We collect here the density of states near the Fermi level and outward shift of the neighbours of 10 point defects in crystals that contain nickel. PBEsol calculations in the unnamed plane-wave code provide every value.

```
crystal      crystal structure                                                                   defect  DOS within 0.4 eV of the Fermi level (states/eV per atom)  mean outward shift of neighbours (Å)
Sr2Ni2SiGe                Pmm2                     Ni vacancy (next to 1 Ge and 2 Si), cell of 23 atoms                                                       0.78                                  0.25
FeNi6Pt                 P4/mmm              Pt-on-Ni antisite (next to 4 Fe and 8 Ni), cell of 32 atoms                                                       1.19                                  0.05
Mn2NiAuSb2                 R3m                               Mn vacancy (4-fold site), cell of 23 atoms                                                       0.31                                  0.02
Co3NiSi8                  Cmmm                     Si vacancy (next to 2 Co and 2 Ni), cell of 23 atoms                                                       0.38                                  0.01
Ni2Cu7                   P-31m              Ni-on-Cu antisite (next to 6 Cu and 6 Ni), cell of 27 atoms                                                       0.62                                 -0.01
In2Ni9Sb                P4/mmm                               Ni vacancy (site 4 of 4), cell of 47 atoms                                                       1.08                                 -0.01
KNi2Se2                 I4/mmm                                              K vacancy, cell of 24 atoms                                                       1.12                                 -0.02
Al6Co3NiRu2               Pmmm  Ni-on-Al antisite (next to 6 Al, 4 Co, 2 Ni and 2 Ru), cell of 24 atoms                                                       0.62                                 -0.02
NiSb2                     Pnnm                                             Ni vacancy, cell of 23 atoms                                                       0.45                                 -0.06
Ni8CO                   P4/mmm                                              O vacancy, cell of 39 atoms                                                       1.31                                 -0.13
```

The density of states near the Fermi level ranges from 0.31 states/eV per atom for the Mn vacancy in Mn2NiAuSb2 to 1.31 states/eV per atom for the O vacancy in Ni8CO. Knowing the density of states near the Fermi level of a crystal here tells little about its outward shift of the neighbours.